## Results for crystals of the CdI2 type that contain iodine: volume per atom, band gap and lattice parameter c

Here we have 6 crystals of the CdI2 type that contain iodine. Their volume per atom, band gap and lattice parameter c were computed with r2SCAN+rVV10, using VASP.

```
crystal  volume per atom (Å³)  band gap (eV)  c (Å)
PbI2                   42.564           2.59   7.06
FeI2                   31.100           0.00   6.73
MnI2                   33.750           2.01   6.86
CdI2                   36.041           2.73   6.90
MgI2                   34.343           4.06   6.89
GeI2                   35.650           2.19   6.91
```

If you compare crystals two at a time, the one with the larger volume per atom mostly also has the larger lattice parameter c. The tendency does not hold for CdI2 and GeI2. The volume per atom is 36.041 Å³ for CdI2 and 35.650 Å³ for GeI2, while the lattice parameter c is 6.90 Å and 6.91 Å respectively, so the lattice parameter c of CdI2 is smaller. For the volume per atom, the extremes are PbI2 (42.564 Å³) and FeI2 (31.100 Å³).